The table lists the volume per atom, elastic constant C44 and band gap of 6 crystals that contain cadmium, calculated with r2SCAN+D4 in VASP. The mean atomic mass is not a calculated result but follows from the formula.

| crystal | volume per atom (Å³) | mean atomic mass (u) | C44 (GPa) | band gap (eV) |
|---|---|---|---|---|
| CdS (rock salt) | 20.1 | 72.2 | 35.25 | 0.73 |
| CaCd (CsCl type) | 27.5 | 76.2 | 33.41 | 0.00 |
| CdSe (zinc blende) | 28.6 | 95.7 | 22.12 | 1.05 |
| CdH2O2 (P-3m1) | 9.8 | 29.3 | 21.01 | 2.24 |
| CdTe (zinc blende) | 34.8 | 120.0 | 19.80 | 1.20 |
| CsCdSb (P4/nmm) | 36.5 | 122.4 | 5.49 | 0.00 |

- The highest elastic constant C44 in the table belongs to CdS, at 35.25 GPa, and the lowest to CsCdSb, at 5.49 GPa.
- As the elastic constant C44 increases, the mean atomic mass mostly decreases.
- CaCd and CdH2O2 run against this tendency: CaCd has the higher elastic constant C44 (33.41 GPa against 21.01 GPa), yet its mean atomic mass is higher, 76.2 u against 29.3 u.